Here we compare 8 crystals that contain copper by their shear modulus and elastic constant C11. The values are not measured but calculated, with PET-OMat-S in UPET.

```
crystal          structure  shear modulus (GPa)  C11 (GPa)
CuAgSnBi              P3m1                 14.1         76
CuAgSn2              P-6m2                 15.8         77
CuPtTe2             P4/mmm                 18.5        114
ZnCuS2               P-4m2                 20.1        108
RbCuF3    cubic perovskite                 32.2        105
Cu3N             ReO3 type                 38.6        258
NiCu2Ag              I-4m2                 43.6        169
CoCu                 P-3m1                 66.8        274
```

Crystals with a higher shear modulus mostly have a higher elastic constant C11 as well. Not every pair fits, however. For RbCuF3 and CuPtTe2 the shear modulus is 32.2 GPa and 18.5 GPa, and the elastic constant C11 is 105 GPa and 114 GPa, so the higher shear modulus here goes with the lower elastic constant C11.